Computed distance to the site's neighbours and change in volume per atom for indium-doped crystals that contain germanium

All values below are calculated results, not measurements: distance to the site's neighbours and change in volume per atom of 15 indium-doped crystals that contain germanium, obtained with PBEsol using VASP.

| crystal | crystal structure | defect | mean distance to neighbours (Å) | change in volume (%) |
|---|---|---|---|---|
| Si2GeN4 | P2_1/m | In-doped, cell of 28 atoms | 2.0211 | 3.582 |
| Ge2SiN4 | P2_1/m | In-doped, cell of 28 atoms | 2.0345 | 3.488 |
| GeSn3O8 | Immm | In-doped, cell of 24 atoms | 2.1272 | 1.460 |
| HfGe5N8 | I-4 | In-doped, cell of 28 atoms | 2.1318 | 2.671 |
| Si3Ge3N8 | Imm2 | In-doped, cell of 28 atoms | 2.1400 | 4.566 |
| Si6GeC5 | Pmm2 | In-doped, cell of 48 atoms | 2.1642 | 2.133 |
| Si9Ge2C | P3m1 | In-doped, cell of 36 atoms | 2.4951 | 0.645 |
| YCo2Ge2 | I4/mmm | In-doped, cell of 25 atoms | 2.5024 | 2.311 |
| Si2Ge | P3m1 | In-doped, cell of 24 atoms | 2.5239 | 1.924 |
| Si3Ge | Pm | In-doped, cell of 24 atoms | 2.5285 | 1.896 |
| Ge7Sn | P3m1 | In-doped, cell of 32 atoms | 2.5812 | -0.260 |
| Ge3Sn | P-3m1 | In-doped, cell of 32 atoms | 2.6230 | -0.215 |
| CoGe | P2_13 | In-doped, cell of 32 atoms | 2.7022 | 1.753 |
| V3Ge | Pm-3n | In-doped, cell of 32 atoms | 2.7331 | 1.679 |
| GeSn2Te2Se | P3m1 | In-doped, cell of 24 atoms | 3.1270 | -1.065 |

Sorting by change in volume per atom roughly reverses the order by distance to the site's neighbours, with a larger change in volume per atom usually meaning a smaller distance to the site's neighbours. Compare In-doped YCo2Ge2 with In-doped GeSn3O8: change in volume per atom 2.311 % against 1.460 %, so In-doped YCo2Ge2 has the larger change in volume per atom. Its distance to the site's neighbours, 2.5024 Å, is still larger than the 2.1272 Å of In-doped GeSn3O8.

4 of the crystals contain nitrogen. Their mean change in volume per atom is 3.577 %, compared with 1.115 % for the rest. The largest change in volume per atom in the table belongs to In-doped Si3Ge3N8 (4.566 %), the smallest to In-doped GeSn2Te2Se (-1.065 %).